**Table of defect formation energy and density of states near the Fermi level for point defects in crystals that contain palladium**

For 17 point defects in crystals that contain palladium, the table gives the defect formation energy and density of states near the Fermi level calculated with PBEsol in GPAW.

```
crystal,crystal structure,defect,defect formation energy (eV),DOS within 0.4 eV of the Fermi level (states/eV per atom)
FePd,NiAs type,"Pd vacancy, cell of 35 atoms",1.975,0.9
PdSe2,Pa-3,"Se-on-Pd antisite, cell of 24 atoms",2.510,0.5
SrPd2Ge2,I4/mmm,"Pd vacancy, cell of 24 atoms",1.546,0.5
TiPd2MoSi4,P4/mmm,"H interstitial, cell of 33 atoms",0.603,0.5
PdPtTe4,P2/m,"Te vacancy (next to 2 Pd and 1 Pt), cell of 23 atoms",1.694,0.5
SrPd2,cubic Laves,"H interstitial, cell of 25 atoms",-0.135,0.5
Pd2As,P-62m,"As vacancy (site 2 of 2), cell of 26 atoms",0.453,0.4
PdPtTe2Se2,P3m1,"Pd interstitial, cell of 37 atoms",0.183,0.4
LiPd2Ge,Heusler,"Pd vacancy, cell of 31 atoms",0.792,0.4
LiPd2Sn,Heusler,"Sn-on-Li antisite, cell of 32 atoms",1.166,0.4
AuPd3Sn2,P-3m1,"Au vacancy, cell of 35 atoms",0.485,0.4
Ca2Pd3Ge,R-3m,"Pd-on-Ge antisite, cell of 24 atoms",0.578,0.4
Co3PdSi4,R3,"Co-on-Pd antisite, cell of 32 atoms",-1.058,0.3
Cu3Pd,P4/mmm,"Pd vacancy, −2% biaxial strain in the (001) plane, cell of 31 atoms",1.704,0.3
Cu2AgPd,P4/mmm,"Cu vacancy, cell of 31 atoms",1.074,0.3
PdPtGe2,P2_1,"Pt-on-Pd antisite, cell of 32 atoms",0.099,0.3
Al2Ga2PdGe,R3m,"Ge-on-Pd antisite, cell of 24 atoms",2.297,0.3
```

Defect formation energy ranges from -1.058 eV for the Co-on-Pd antisite in Co3PdSi4 to 2.510 eV for the Se-on-Pd antisite in PdSe2. There is no clear link between defect formation energy and density of states near the Fermi level among these crystals.

The defects are neutral, and their energies are for atoms exchanged with the pure elements.